Ionisation energy and electron affinity of films that contain selenium

This table holds calculated ionisation energy and electron affinity for 12 films that contain selenium. The method is PBE, the program SIESTA 5.4.2. The structures were relaxed beforehand with PBEsol.

```
crystal,crystal structure,film,ionisation energy (eV),electron affinity (eV)
Be3HgSe2S2(11-20),R3m,3.6 Å,6.28,3.3
Zn2SeS(100),Pmn2_1,5.8 Å,6.11,3.1
Zn5TeSe2S2(11-20),R3m,4.0 Å,5.66,2.4
Cd5TeSeS3(11-20),R3m,8.5 Å,5.53,3.9
InAuSe2(11-20),R3m,4.3 Å,5.47,3.6
Ba2Bi2Se3O2(010),C2/m,4.2 Å,4.81,2.4
PdSbSe(001),P2_13,6.3 Å,4.73,4.7
PdPtSe4(010),P2_1/c,8.9 Å,4.73,4.4
SnPb4Se5(100),I4/mmm,4.3 Å,4.52,3.1
Pb3Te2Se(001),Immm,20.1 Å,4.43,4.3
GeSb2Te2Se2(10-11),R-3m,11.0 Å,4.38,4.3
Ca4Sb2Se(11-20),P-6m2,12.4 Å,3.23,2.1
```

Of all entries, PdSbSe(001) has the largest electron affinity (4.7 eV) and Ca4Sb2Se(11-20) the smallest (2.1 eV). No clear link between ionisation energy and electron affinity appears in these data.